# Table: surface energy and work function of films with (100) faces

Below: surface energy and work function for 11 films with (100) faces, as calculated with PBEsol in VASP 6.6.1.

| crystal | crystal structure | film | surface energy (J/m²) | work function (eV) |
|---|---|---|---|---|
| CaN2(100) | I4/mmm | 10.6 Å | 0.6 | 2.59 |
| Zr2Hf3TiN6(100) | C2/m | 4.7 Å | 3.0 | 3.40 |
| ScTaAl2(100) | Pmn2_1 | 5.7 Å | 1.6 | 3.52 |
| TiWO4(100) | Pmn2_1 | 7.1 Å | 1.6 | 3.71 |
| MgPb(100) | Pmma | 10.7 Å | 0.5 | 3.79 |
| TaWN2(100) | Pmn2_1 | 6.1 Å | 1.2 | 4.14 |
| CePt2Si2(100) | P4/nmm | 6.3 Å | 1.6 | 4.16 |
| ZrSiTe(100) | P4/nmm | 9.3 Å | 1.6 | 4.38 |
| CuAgPdSn(100) | Pmn2_1 | 4.5 Å | 1.0 | 4.47 |
| Al2NiPt(100) | Pmn2_1 | 4.1 Å | 1.8 | 4.77 |
| NiIrRuSi6(100) | Imm2 | 5.8 Å | 1.5 | 4.84 |

Of the crystals in the table, Zr2Hf3TiN6(100) had the highest surface energy (3.0 J/m²) and MgPb(100) the lowest surface energy (0.5 J/m²). In this table, knowing the work function of a crystal said little about its surface energy.